Using SIESTA with LDA, we obtained the energy above the bulk, layer spacing and density of states near the Fermi level of 10 sheets that contain tellurium, listed below.

| crystal | form | energy above the bulk (J/m²) | layer spacing (Å) | DOS within 0.2 eV of the Fermi level (states/eV per atom) |
|---|---|---|---|---|
| GeTeSe | 4 layers | 0.39 | 6.2517 | 0.61 |
| Cu2TeS | 2 layers | 0.73 | 5.5796 | 0.60 |
| TiGePTe2 | 2 layers | 0.39 | 9.9427 | 0.44 |
| HfTeSe | 2 layers | 0.34 | 6.0560 | 0.22 |
| Ni2TeSe | 3 layers | 0.77 | 5.5630 | 1.00 |
| PtTe | 3 layers | 0.67 | 6.5258 | 0.48 |
| GaIn2Te4 | 2 layers | 0.28 | 14.1616 | 0.47 |
| HfTe2 | 2 layers | 0.36 | 6.5451 | 0.26 |
| Pt2TeS | 3 layers | 0.66 | 6.4031 | 0.52 |
| ZrTeSe | 4 layers | 0.30 | 6.3204 | 0.24 |

Among these crystals, Ni2TeSe has the highest energy above the bulk (0.77 J/m²) and GaIn2Te4 the lowest (0.28 J/m²). Crystals with a higher energy above the bulk tend to have a higher density of states near the Fermi level as well. An exception appears for PtTe and GeTeSe, where PtTe has the higher energy above the bulk (0.67 J/m² against 0.39 J/m²) but a lower density of states near the Fermi level (0.48 states/eV per atom against 0.61 states/eV per atom). We see the same departure for HfTeSe compared with GaIn2Te4. The energy above the bulk is higher for HfTeSe (0.34 J/m² against 0.28 J/m²), yet the density of states near the Fermi level is lower for HfTeSe (0.22 states/eV per atom against 0.47 states/eV per atom).